The table below lists the formation energy, maximum zone-centre phonon frequency without LO shift and minimum optical phonon frequency of 14 crystals that contain fluorine, all calculated with SevenNet-0 in SevenNet 0.13.0.

| crystal | formation energy (eV/atom) | max. phonon at Γ, no LO shift (cm⁻¹) | min. optical phonon at Γ (cm⁻¹) |
|---|---|---|---|
| YHF2 (P4/mmm) | -2.791 | 1830.3 | 92.44 |
| NdCN2F (Cmcm) | -1.686 | 2043.0 | 84.95 |
| SrEuNF (R3m) | -1.952 | 369.6 | 84.34 |
| InCuF4 (R-3m) | -1.874 | 380.1 | 52.17 |
| Ca2NF (P-3m1) | -1.997 | 475.1 | -41.70 |
| NbSe2F (Amm2) | -1.179 | 546.4 | -48.74 |
| LiGaF4 (R-3m) | -2.544 | 552.5 | -55.28 |
| K3CeF6 (Fm-3m) | -3.180 | 444.4 | -92.75 |
| BaPbBr2F2 (R-3m) | -2.174 | 210.0 | -97.15 |
| LuTaN2F2 (P-4m2) | -2.263 | 605.4 | -101.59 |
| Tl2SnPbF6 (P4/mmm) | -2.019 | 367.9 | -135.25 |
| BaCuOF (P4/nmm) | -2.008 | 321.4 | -147.92 |
| K4LiF5 (R-3m) | -2.669 | 396.3 | -205.92 |
| KCdGeO3F (P-6m2) | -1.495 | 797.9 | -275.17 |

It is worth checking whether minimum optical phonon frequency and formation energy are related. For these crystals, no clear link can be seen. The highest formation energy belongs to NbSe2F, at -1.179 eV/atom. At the other end sits K3CeF6, whose formation energy of -3.180 eV/atom is the lowest in the table. Whenever a phonon frequency in the table is negative, read it as an imaginary frequency. This means that the structure, as given, is not stable.